Listed below are the defect formation energy, outward shift of the neighbours and maximum shift of a host atom of 12 niobium vacancies in crystals that contain nitrogen, as calculated with SevenNet-0 in SevenNet 0.13.0.

```
crystal     crystal structure                                      defect  defect formation energy (eV)  mean outward shift of neighbours (Å)  max. shift of a host atom (Å)
NbMoN2                  P-6m2                Nb vacancy, cell of 47 atoms                         -0.31                                  0.03                            0.3
HfTa2Nb3N6               Amm2  Nb vacancy (site 1 of 3), cell of 23 atoms                          0.59                                  0.03                            0.1
NbN                 NiAs type                Nb vacancy, cell of 35 atoms                          0.39                                  0.04                            0.1
TaNbN2                   P31m  Nb vacancy (6-fold site), cell of 35 atoms                          2.64                                  0.05                            0.1
Ta2Nb3N5                P-6m2  Nb vacancy (site 1 of 2), cell of 39 atoms                          1.50                                  0.05                            0.2
HfNbN2                  P-6m2                Nb vacancy, cell of 35 atoms                          1.55                                  0.06                            0.1
Ta3Nb4VN8                  Cm  Nb vacancy (site 3 of 4), cell of 31 atoms                          1.77                                  0.06                            0.1
Nb3MoN4                  Pmm2  Nb vacancy (site 3 of 3), cell of 31 atoms                          2.00                                  0.07                            0.1
ZrNbCN                 P4/mmm                Nb vacancy, cell of 31 atoms                          2.51                                  0.09                            0.1
Ta4Nb2CN5                  Pm  Nb vacancy (6-fold site), cell of 23 atoms                          3.20                                  0.10                            0.2
Ta2NbN3                    P3  Nb vacancy (3-fold site), cell of 35 atoms                          1.96                                  0.11                            0.2
TaNbVN3                   P-6                Nb vacancy, cell of 35 atoms                          1.72                                  0.14                            0.2
```

Crystals with a higher defect formation energy tend to have a larger outward shift of the neighbours as well. One deviation is seen for the Nb vacancy in TaNbN2 compared with the Nb vacancy in TaNbVN3: the defect formation energy is higher for the Nb vacancy in TaNbN2 (2.64 eV) than for the Nb vacancy in TaNbVN3 (1.72 eV), whereas the outward shift of the neighbours of the Nb vacancy in TaNbN2 (0.05 Å) is smaller than that of the Nb vacancy in TaNbVN3 (0.14 Å).

Only neutral defects are considered, with energies referred to the pure elements as the source and sink of atoms.